Bulk modulus and elastic constant C13 in crystals of three elements, calculated values

The bulk modulus and elastic constant C13 of 10 crystals of three elements are given below. Each value is a calculated result. The calculations used PET-OMAD-S in UPET.

\begin{tabular}{lrr}
\hline
crystal & bulk modulus (GPa) & C13 (GPa) \\
\hline
TaNb5C6 (P-6m2) & 262 & 158 \\
HgSiN2 (R3m) & 159 & 105 \\
HfAgSn (P-62m) & 109 & 104 \\
LiInO2 (I4\_1/amd) & 114 & 76 \\
YGa5N6 (P-3m1) & 197 & 75 \\
Hf3Sb2S3 (P-62m) & 94 & 51 \\
ZnPbTe2 (R-3m) & 49 & 38 \\
Si4Ge5Sn (R3m) & 69 & 37 \\
AlIn3Sb4 (P3m1) & 43 & 23 \\
Li2MgSb (P4/mmm) & 34 & 3 \\
\hline
\end{tabular}

The bulk modulus mostly grows with the elastic constant C13. A few crystals may break this pattern. An exception: HfAgSn has an elastic constant C13 of 104 GPa, above the 75 GPa of YGa5N6. Its bulk modulus, 109 GPa, is lower than the 197 GPa of YGa5N6.